### Survey of films with (11-20) faces: ionisation energy, electron affinity and band gap

For 8 films with (11-20) faces, the ionisation energy, electron affinity and band gap were calculated with PBEsol, using Quantum ESPRESSO. The table collects the results.

| crystal | crystal structure | film | ionisation energy (eV) | electron affinity (eV) | band gap (eV) |
|---|---|---|---|---|---|
| YScN2(11-20) | – | 8 Å, Sc at the surface | 3.044 | 1.8 | 1.222 |
| KZnP(11-20) | – | 8 Å, K at the surface | 3.845 | 2.4 | 1.429 |
| GaInAsN(11-20) | P3m1 | 7.2 Å | 4.678 | 4.4 | 0.294 |
| Mg5Zn3Cu2O10(11-20) | – | 8 Å, Cu at the surface | 4.706 | 4.5 | 0.187 |
| SiGe3(11-20) | P3m1 | 5.9 Å, H-capped | 5.006 | 3.1 | 1.921 |
| AlIn4As5(11-20) | R3m | 8.5 Å | 5.037 | 4.0 | 1.018 |
| CdSnTeSe(11-20) | R3m | 4.3 Å | 5.078 | 3.7 | 1.402 |
| AlSb(11-20) | wurtzite | 8.7 Å | 5.091 | 3.9 | 1.226 |

The electron affinity ranges from 1.8 eV for YScN2(11-20) to 4.5 eV for Mg5Zn3Cu2O10(11-20). There is a tendency for the electron affinity to be smaller in crystals whose band gap is larger. The tendency does not hold for SiGe3(11-20) and YScN2(11-20). The band gap of SiGe3(11-20) is larger (1.921 eV against 1.222 eV), but its electron affinity is larger (3.1 eV against 1.8 eV).